## Computed surface energy and mean nearest-neighbour distance of films that contain platinum

Listed here are 20 films that contain platinum, each with its surface energy and mean nearest-neighbour distance as calculated in LAMMPS at the EAM level.

| crystal | crystal structure | film | surface energy (J/m²) | mean nearest-neighbour distance (Å) |
|---|---|---|---|---|
| Fe3NiPdPt(010) | Amm2 | 5.5 Å | 2.026 | 2.53 |
| AlPt(110) | P4/mmm | 6.8 Å | 1.512 | 2.65 |
| Fe2PdPt(100) | I4/mmm | 7.6 Å | 2.173 | 2.57 |
| Fe3Ni2Pt(100) | Cmmm | 3.7 Å | 2.166 | 2.51 |
| Pd2Pt(001) | I4/mmm | 11.9 Å | 1.390 | 2.73 |
| Fe2NiPt(110) | Pmmm | 6.3 Å | 2.130 | 2.49 |
| Pd3Pt2(001) | Immm | 7.0 Å | 1.753 | 2.67 |
| Co2CuPt(110) | Pmmm | 4.2 Å | 2.249 | 2.52 |
| Cu3Pt2(10-11) | R-3m | 9.2 Å | 2.156 | 2.53 |
| Co2NiPt3(100) | C2/m | 19.6 Å | 2.322 | 2.58 |
| Ni2Pt(110) | I4/mmm | 9.3 Å | 2.371 | 2.49 |
| Al3CuPt(11-20) | P3m1 | 4.2 Å | 1.141 | 2.59 |
| PdPt3(111) | Cu3Au type | 11.4 Å | 2.019 | 2.70 |
| Ni4PdPt2(11-20) | R3m | 6.6 Å | 2.086 | 2.51 |
| NiPt2(0001) | CdI2 type | 19.4 Å | 2.465 | 2.56 |
| PdPt(100) | C2/m | 13.7 Å | 1.878 | 2.69 |
| PdPt2(110) | I4/mmm | 5.9 Å | 2.066 | 2.68 |
| CoNiPt(001) | P2/m | 19.2 Å | 2.563 | 2.51 |
| Ni3Pt(110) | P4/mmm | 5.6 Å | 2.220 | 2.50 |
| AuPt3(111) | Cu3Au type | 4.6 Å | 1.689 | 2.65 |

The mean nearest-neighbour distance and the surface energy broadly move in opposite directions here, with a larger mean nearest-neighbour distance typically paired with a lower surface energy. The tendency does not hold for NiPt2(0001) and Fe2NiPt(110). Although the mean nearest-neighbour distance of NiPt2(0001) is larger (2.56 Å against 2.49 Å), its surface energy is higher than that of Fe2NiPt(110) (2.465 J/m² against 2.130 J/m²). Likewise, Co2NiPt3(100) has a larger mean nearest-neighbour distance than Ni4PdPt2(11-20), with 2.58 Å against 2.51 Å, and still its surface energy of 2.322 J/m² is higher than the 2.086 J/m² found for Ni4PdPt2(11-20).